## Table of Poisson's ratio, maximum zone-centre phonon frequency without LO shift and longitudinal speed of sound, crystals of two elements

The table below lists Poisson's ratio, maximum zone-centre phonon frequency without LO shift and longitudinal speed of sound for 20 crystals of two elements. All values were calculated with PBEsol in VASP.

| crystal | structure | Poisson's ratio | max. phonon at Γ, no LO shift (cm⁻¹) | longitudinal speed of sound (km/s) |
|---|---|---|---|---|
| CoRh2 | fluorite | 0.413 | 235.65 | 4.74 |
| CdS | P6_3mc | 0.370 | 296.78 | 4.20 |
| MgSe | R3m | 0.360 | 307.76 | 4.55 |
| BeS2 | Cccm | 0.331 | 766.68 | 5.47 |
| CuPt | R-3m | 0.328 | 244.08 | 4.67 |
| NbNi3 | P6_3/mmc | 0.311 | 270.76 | 6.27 |
| GdZn | CsCl type | 0.302 | 135.01 | 3.45 |
| FeB2 | P6/mmm | 0.298 | 802.38 | 9.08 |
| Ta3In | P4/mmm | 0.296 | 183.80 | 4.31 |
| GaN | P4_2/mnm | 0.284 | 728.41 | 7.09 |
| ZrAl | P4/mmm | 0.275 | 285.23 | 6.02 |
| HfAl2 | P6/mmm | 0.265 | 402.35 | 5.25 |
| LaSi | Pnma | 0.259 | 318.97 | 4.82 |
| GaSb | R-3m | 0.259 | 241.07 | 3.99 |
| CsBr | CsCl type | 0.250 | 69.07 | 2.48 |
| Ti2O3 | P-3m1 | 0.245 | 564.19 | 5.02 |
| Si7Sn | P-43m | 0.243 | 473.28 | 7.11 |
| BaSi2 | P-3m1 | 0.227 | 413.76 | 4.98 |
| TaP2 | C2/m | 0.223 | 450.24 | 6.25 |
| SiSe2 | P4_12_12 | 0.201 | 460.00 | 3.28 |

In most cases, a higher maximum zone-centre phonon frequency without LO shift goes with a higher longitudinal speed of sound. SiSe2 and NbNi3 do not fit. With 460.00 cm⁻¹ against 270.76 cm⁻¹, SiSe2 has the higher maximum zone-centre phonon frequency without LO shift. Its longitudinal speed of sound, 3.28 km/s, is nonetheless lower than that of NbNi3, 6.27 km/s. The maximum zone-centre phonon frequency without LO shift ranges from 69.07 cm⁻¹ for CsBr to 802.38 cm⁻¹ for FeB2.